The table below gives the distance to the site's neighbours and change in volume per atom for 10 point defects in crystals that contain gold, all of them calculated with PET-MAD-S 1.6 in UPET.

| crystal | crystal structure | defect | mean distance to neighbours (Å) | change in volume (%) |
|---|---|---|---|---|
| CoAuSi2 | Pmn2_1 | 25% Cu | 2.5461 | -3.0 |
| AuSn | NiAs type | 12.5% Si | 2.6674 | -3.0 |
| Cu5Au2Pd | P4/mmm | 12.5% Hg | 2.6941 | 0.7 |
| TaAu3Te2S2 | Cmm2 | 25% Bi, −0.8% biaxial strain in the (010) plane | 2.7833 | -0.1 |
| CuAu2Sn3 | P6_3/mcm | 16.7% Ag | 2.8115 | 1.2 |
| InAuSn2 | P-6m2 | 25% Zn | 2.8522 | -0.4 |
| AlAu4 | R-3m | Ge-doped, cell of 35 atoms | 2.8637 | 0.6 |
| Hf2Au | I4/mmm | Ti-doped, −0.75% biaxial strain in the (001) plane, cell of 27 atoms | 3.0403 | -0.6 |
| Ag6Au7 | R-3m | Cd-doped, cell of 52 atoms | 3.2431 | 0.2 |
| Au2Pb | cubic Laves | Al-doped, cell of 24 atoms | 3.3096 | -1.7 |

I find the largest distance to the site's neighbours for Al-doped Au2Pb (3.3096 Å) and the smallest distance to the site's neighbours for CoAuSi2 with 25% Cu (2.5461 Å). In this table I find no clear relation between the change in volume per atom and the distance to the site's neighbours.